# Band gaps of crystals of space group C2/m

I ran PW91 calculations in VASP 6.6.1 for 11 crystals of space group C2/m, and the table gives the resulting band gaps. The structures were not relaxed in these runs, as that had already been done with PBE. The mean atomic mass was not a result of the calculations but followed from the formula.

| crystal | mean atomic mass (u) | band gap (eV) |
|---|---|---|
| Ga4Ge3 | 71 | 0.00 |
| Sc5AlN6 | 28 | 0.15 |
| Ba2LaNbO6 | 60 | 3.08 |
| Cd2P2O7 | 36 | 2.91 |
| Cd2As2O7 | 44 | 1.68 |
| Pt4Ge3 | 143 | 0.00 |
| Al2O3 | 20 | 4.44 |
| Ti5TlSe8 | 77 | 0.00 |
| Ga2O3 | 37 | 2.00 |
| Si3GeO8 | 24 | 3.47 |
| LuScO3 | 54 | 3.81 |

Taking only the 7 crystals that contain oxygen, I got a mean band gap of 3.06 eV. The others gave a mean of 0.04 eV. The band gap and the mean atomic mass tended to move in opposite directions: where the band gap was larger, the mean atomic mass was mostly lower. One exception was Ba2LaNbO6: its band gap was larger than that of Sc5AlN6 (3.08 eV against 0.15 eV), yet its mean atomic mass was higher (60 u against 28 u).